### Computed formation energy, volume per atom and density for crystals that contain platinum

This table contains formation energy, volume per atom and density of 9 crystals that contain platinum, computed at the PET-MAD-S 1.6 level with UPET 0.3.1. The mean atomic mass is not a calculated result. It follows directly from the chemical formula.

```
crystal                mean atomic mass (u)  formation energy (eV/atom)  volume per atom (Å³)  density (g/cm³)
HfPt8Mo (P-1)                         183.5                     -0.5532                 15.69             19.4
AlAuPt10AsP (Pmm2)                    162.9                     -0.3844                 15.65             17.3
PtRh3 (I4/mmm)                        126.0                     -0.0709                 14.15             14.8
PtGe (Pnma)                           133.9                     -0.4605                 16.44             13.5
HfPtGe2 (Pmn2_1)                      129.7                     -0.4975                 18.02             12.0
YPt2SnP (P4/nmm)                      125.8                     -0.8992                 19.55             10.7
Zn2Pt (antifluorite)                  108.6                     -0.4219                 17.37             10.4
AlInPt (half-Heusler)                 112.3                     -0.6963                 19.67              9.5
MgPtSe2 (C2/m)                         94.3                     -0.8048                 21.04              7.4
```

The density ranges from 7.4 g/cm³ for MgPtSe2 to 19.4 g/cm³ for HfPt8Mo. Where the density is higher, the mean atomic mass is usually higher too. One exception is given by PtRh3 and PtGe, with values of density of 14.8 g/cm³ and 13.5 g/cm³ and values of mean atomic mass of 126.0 u and 133.9 u. Here the crystal with the higher density, PtRh3, has the lower mean atomic mass. Density is mean atomic mass divided by volume per atom. For PtGe, the volume per atom is 16.44 Å³, against 14.15 Å³ for PtRh3, and this difference outweighs the heavier atoms of PtGe. PtGe is therefore the less dense.